## Table of net spin moments per atom, crystals that contain tungsten

The table lists 9 crystals that contain tungsten with their net spin moments per atom, calculated with r2SCAN in the unnamed plane-wave code. Prior to these calculations, all structures had been relaxed with PBE. Values of mean atomic mass follow directly from the chemical formula.

| crystal | structure | net moment per atom (μB) | mean atomic mass (u) |
|---|---|---|---|
| HfV2WO8 | P2 | 0.33 | 49 |
| TaCo3Rh3W | P-4m2 | 0.34 | 106 |
| Co3Ni2W2 | I4mm | 0.85 | 95 |
| Zr3RuW2Si3 | Amm2 | 0.02 | 92 |
| ZrFe2WO8 | Amm2 | 0.83 | 43 |
| TiVW2O8 | Immm | 0.24 | 50 |
| Co3W | P6_3/mmc | 0.43 | 90 |
| FeNiW6 | Pm-3 | 0.38 | 152 |
| ZrTi3W4Si8 | Pm | 0.03 | 75 |

The net spin moment per atom of Co3Ni2W2, 0.85 μB, is the largest net spin moment per atom in the table. At the other end stands Zr3RuW2Si3 with 0.02 μB. No tendency linking the mean atomic mass to the net spin moment per atom can be made out from these values.